Summary of computed mean nearest-neighbour distance, density of states near the Fermi level and formation energy for crystals that contain nitrogen

Listed below are the mean nearest-neighbour distance, density of states near the Fermi level and formation energy of 10 crystals that contain nitrogen, each computed at the r2SCAN+SOC level with the unnamed plane-wave code.

```
crystal,structure,mean nearest-neighbour distance (Å),DOS within 0.2 eV of the Fermi level (states/eV per atom),formation energy (eV/atom)
GaCd3N,Pm-3m,2.48,0.54,0.4878
ZrHf3N4,I4/mmm,2.26,0.29,-1.8923
TaWCN,Pmm2,2.21,0.06,-0.7341
TaNbN2,P4/mmm,2.20,0.45,-1.0339
W3N2,R-3m,2.17,0.45,0.0726
HfTi3N4,Pmmm,2.13,0.38,-1.9138
W3N,P6_322,2.09,0.50,-0.0129
Ti3N2,R-3m,2.09,0.41,-1.6756
TaN,P-62m,2.08,0.09,-1.3468
TiMoN,Imma,2.04,0.58,-0.9139
```

The largest mean nearest-neighbour distance in the set belonged to GaCd3N, at 2.48 Å, while TiMoN had the smallest mean nearest-neighbour distance, at 2.04 Å. In this set of crystals, the formation energy varied without any apparent dependence on the mean nearest-neighbour distance.